Below are the longitudinal speed of sound, estimated Vickers hardness, bulk modulus and transverse speed of sound of 14 crystals of space group Cm that contain phosphorus, all calculated with SevenNet-l3i5 using SevenNet.

| crystal | longitudinal speed of sound (km/s) | estimated Vickers hardness (GPa) | bulk modulus (GPa) | transverse speed of sound (km/s) |
|---|---|---|---|---|
| B6PN5 | 12.88 | 29.72 | 308 | 7.567 |
| Al6PN5 | 9.40 | 11.96 | 166 | 5.079 |
| Al5GaPN5 | 8.62 | 11.50 | 160 | 4.656 |
| Al3Ga3As2P4 | 5.84 | 5.58 | 74 | 3.200 |
| AlIn5P6 | 5.17 | 5.80 | 63 | 3.000 |
| Ga7SbAs2P4 | 4.86 | 5.10 | 64 | 2.705 |
| Al4In4SbAs3P4 | 4.83 | 4.57 | 57 | 2.689 |
| Al2In3As3P2 | 4.77 | 4.67 | 59 | 2.655 |
| Ga4In4As3P5 | 4.74 | 5.27 | 59 | 2.723 |
| Ga4In2As3P3 | 4.69 | 5.08 | 60 | 2.659 |
| AlGa4SbAs3P | 4.64 | 4.57 | 61 | 2.541 |
| Al4In4Sb3AsP4 | 4.51 | 3.84 | 54 | 2.433 |
| AlGaIn4As5P | 4.26 | 3.92 | 55 | 2.297 |
| Ga2In4As5P | 4.13 | 3.93 | 53 | 2.252 |

Where the transverse speed of sound is higher, the longitudinal speed of sound is mostly higher too. Against this trend, Ga4In4As3P5 has a longitudinal speed of sound of 4.74 km/s, which is lower than the 4.83 km/s of Al4In4SbAs3P4, although its transverse speed of sound of 2.723 km/s is higher than the 2.689 km/s of Al4In4SbAs3P4. For the crystals that contain nitrogen, 3 in all, the mean transverse speed of sound comes to 5.767 km/s, against 2.650 km/s for the remaining ones. The transverse speed of sound is highest for B6PN5 (7.567 km/s) and lowest for Ga2In4As5P (2.252 km/s).